# Computed phonon-limited resistivity at 300 K and longitudinal speed of sound of crystals of three elements

Listed here are 11 crystals of three elements together with their phonon-limited resistivity at 300 K and longitudinal speed of sound, each obtained from a PBEsol calculation in the unnamed code.

\begin{tabular}{lrrr}
\hline
crystal & structure & resistivity from phonons at 300 K (μΩ cm) & longitudinal speed of sound (km/s) \\
\hline
Al3PtRu2 & P4/mmm & 9 & 6.005 \\
Mg3InC & Pm-3m & 10 & 5.694 \\
ZrHf3N4 & Pm-3m & 11 & 6.381 \\
Ti2SiN & P6\_3/mmc & 12 & 8.705 \\
NbAlC & R3m & 17 & 7.973 \\
Ta2NbC3 & I4/mmm & 17 & 7.263 \\
Sc2AsSe & R-3m & 18 & 5.691 \\
TiAlCu2 & P4mm & 23 & 5.660 \\
Y3AlO & Pm-3m & 24 & 5.748 \\
TiMo2N & P4/nmm & 27 & 7.166 \\
TiNbN2 & P-3m1 & 46 & 8.711 \\
\hline
\end{tabular}

The phonon-limited resistivity at 300 K ranges from 9 μΩ cm for Al3PtRu2 to 46 μΩ cm for TiNbN2. Across these crystals, knowing the longitudinal speed of sound says little about the phonon-limited resistivity at 300 K. A mean phonon-limited resistivity at 300 K of 27 μΩ cm is found for the 4 crystals that contain titanium, compared with 15 μΩ cm for all other entries.